**Net spin moments per atom across crystals that contain aluminium**

Here are 10 crystals that contain aluminium with their net spin moments per atom. The values come from PBEsol calculations run in FLEUR. The mean atomic mass isn't a calculated result. It follows directly from the formula.

| crystal | net moment per atom (μB) | mean atomic mass (u) |
|---|---|---|
| AlFeCo2 (Cmcm) | 1.23 | 50.17 |
| Al2CoPt (P4/mmm) | 0.18 | 76.99 |
| AlGaNi6 (P4/mmm) | 0.18 | 56.11 |
| Al3CoNi2 (P4/mmm) | 0.05 | 42.88 |
| TiAl5AgMo (P4/mmm) | 0.08 | 48.32 |
| AlNi6Pt (P4/mmm) | 0.24 | 71.78 |
| Al2CoAg (P4/mmm) | 0.12 | 55.19 |
| NbCr2AlSe6 (R3) | 0.41 | 69.77 |
| PrMg2Al2 (P4/nmm) | 0.47 | 48.70 |
| Ti3AlCo4 (Im-3m) | 0.26 | 50.79 |

The largest net spin moment per atom here belongs to AlFeCo2, at 1.23 μB. The smallest net spin moment per atom belongs to Al3CoNi2, at 0.05 μB. In this set, knowing the net spin moment per atom doesn't tell you much about the mean atomic mass.